## Point defects in crystals that contain tellurium: substitution energy and maximum gap near the Fermi level

The following table gives the substitution energy and maximum gap near the Fermi level for 7 point defects in crystals that contain tellurium. The values are results of PBE calculations run in VASP.

```json
[
  {"crystal": "GeBi2Te4", "crystal structure": "–", "defect": "S-doped, sheet, cell of 28 atoms", "substitution energy (eV)": -0.09, "max. gap near the Fermi level (eV)": 0.3},
  {"crystal": "Bi4Te3S3", "crystal structure": "–", "defect": "I-doped, sheet, cell of 20 atoms", "substitution energy (eV)": 0.00, "max. gap near the Fermi level (eV)": 0.6},
  {"crystal": "Al2TeSe", "crystal structure": "–", "defect": "Hg-doped, sheet, cell of 36 atoms", "substitution energy (eV)": 1.03, "max. gap near the Fermi level (eV)": 1.4},
  {"crystal": "GaTe", "crystal structure": "–", "defect": "Sb-doped, sheet, cell of 36 atoms", "substitution energy (eV)": 1.33, "max. gap near the Fermi level (eV)": 1.1},
  {"crystal": "Bi2Te3", "crystal structure": "–", "defect": "Sb-doped, sheet, cell of 35 atoms", "substitution energy (eV)": 1.35, "max. gap near the Fermi level (eV)": 0.8},
  {"crystal": "ZnTe", "crystal structure": "zinc blende", "defect": "Sb-doped, cell of 32 atoms", "substitution energy (eV)": 1.43, "max. gap near the Fermi level (eV)": 1.0},
  {"crystal": "Zn2Cd2Te3Se", "crystal structure": "R3m", "defect": "As-doped, cell of 32 atoms", "substitution energy (eV)": 1.73, "max. gap near the Fermi level (eV)": 0.5}
]
```

Of all crystals listed, Hg-doped Al2TeSe shows the largest maximum gap near the Fermi level (1.4 eV). At the other end of the range stands S-doped GeBi2Te4, with 0.3 eV. For the crystals considered here, the substitution energy and the maximum gap near the Fermi level vary largely independently of each other.